**Summary: density, lattice parameter a and formation energy of crystals of space group P3m1**

For 13 crystals of space group P3m1 I computed the density, lattice parameter a and formation energy with rev-vdW-DF2 in VASP 6.6.1. The table gives the results. The mean atomic mass requires no calculation beyond the formula itself.

```
crystal       density (g/cm³)  a (Å)  formation energy (eV/atom)  mean atomic mass (u)
Ta4Ge3Sn2C3             9.170  3.252                       0.486                101.26
NbW3Te3Se5              8.676  3.417                      −0.415                118.51
ReSnTe3S                8.015  3.300                       0.023                119.96
Ge3Sn2Pb4C3             7.737  3.628                       0.807                110.01
NbRe3Se3S5              7.608  3.309                      −0.480                 87.40
VMo3Te7S                7.231  3.494                      −0.335                105.34
HgSnSb2Te5              7.047  4.402                      −0.140                133.42
VMoTe2Se2               6.850  3.435                      −0.476                 93.34
Ti2Mo2Te7Se             6.848  3.596                      −0.479                104.98
WSnSeS3                 6.238  3.503                      −0.422                 79.62
NbGe2Sb                 6.072  4.051                       0.272                 89.98
ZrMoSn2Se4S4            5.164  3.662                      −0.679                 72.39
GaInSbBr                4.999  3.790                      −0.215                 96.55
```

- At the top of the range in density is Ta4Ge3Sn2C3 with 9.170 g/cm³, at the bottom GaInSbBr with 4.999 g/cm³.
- Most crystals with a larger lattice parameter a have a lower density.
- Ge3Sn2Pb4C3 and VMoTe2Se2 go against this. Ge3Sn2Pb4C3 has the larger lattice parameter a of the two (3.628 Å against 3.435 Å), but its density of 7.737 g/cm³ is higher than the 6.850 g/cm³ of VMoTe2Se2.
- I find a further exception in WSnSeS3 and HgSnSb2Te5. For WSnSeS3 I get a lattice parameter a of 3.503 Å and a density of 6.238 g/cm³, whereas HgSnSb2Te5, with the larger lattice parameter a of 4.402 Å, has a density of 7.047 g/cm³, which is higher.
- The 3 crystals that contain antimony have a mean density of 6.039 g/cm³, the others one of 7.354 g/cm³.
- For NbW3Te3Se5 the lattice parameter a is 3.417 Å and the density 8.676 g/cm³. For VMoTe2Se2 the lattice parameter a is similar at 3.435 Å, but the density is clearly different at 6.850 g/cm³.